## Computed Fermi velocities in crystals of space group P-6m2

For 13 crystals of space group P-6m2, we collect here the Fermi velocities as obtained from r2SCAN calculations carried out in VASP. Structural relaxation had been carried out beforehand with PBE, and these structures were used without change. The column for mean atomic mass is derived from the chemical formula rather than from the calculations.

```
crystal,mean Fermi velocity (×10⁵ m/s),mean atomic mass (u)
GaIr2Bi,6.500,166
GaIr2Pb,4.404,165
GaIr2Sb,7.792,144
GaIr2Sn,5.755,143
GaIr2As,7.942,132
LaPbP,5.489,126
GdGaGe,5.148,100
NdGaGe,2.346,96
TaNbN2,4.347,75
HfCrN2,1.549,65
HfTiN2,5.117,64
ZrNbN2,4.225,53
TiNbN2,3.602,42
```

On the whole, the Fermi velocity is higher where the mean atomic mass is higher, although the trend is not strict. Not every pair follows this pattern. Although GaIr2Pb has a higher mean atomic mass than GaIr2As, 165 u versus 132 u, its Fermi velocity of 4.404 ×10⁵ m/s is lower than that of GaIr2As, which is 7.942 ×10⁵ m/s. In terms of Fermi velocity, the table spans from HfCrN2, at 1.549 ×10⁵ m/s, up to GaIr2As, at 7.942 ×10⁵ m/s.